## Minimum optical phonon frequency and net spin moment per atom for a set of crystals that contain chromium

For 9 crystals that contain chromium, I calculated the minimum optical phonon frequency and net spin moment per atom with PBEsol in the unnamed plane-wave code. The results are in the table below.

| crystal | structure | min. optical phonon at Γ (cm⁻¹) | net moment per atom (μB) |
|---|---|---|---|
| CrCo2Ge | Heusler | 224 | 1.00 |
| CrAgS2 | R3m | 43 | 0.75 |
| Cr4C3N | Pm-3m | 161 | 0.63 |
| CrNiSe2 | P-3m1 | 106 | 0.57 |
| TaCrO4 | Pmn2_1 | 45 | 0.50 |
| Ti2CrN3 | Immm | 141 | 0.30 |
| CrRh3 | Cu3Au type | 170 | 0.29 |
| CrNi3 | P-6m2 | 103 | 0.19 |
| ZnCr2O4 | I4_1/amd | 131 | 0.00 |

The minimum optical phonon frequency does not follow the net spin moment per atom in any clear way here. The minimum optical phonon frequency ranges from 43 cm⁻¹ for CrAgS2 to 224 cm⁻¹ for CrCo2Ge.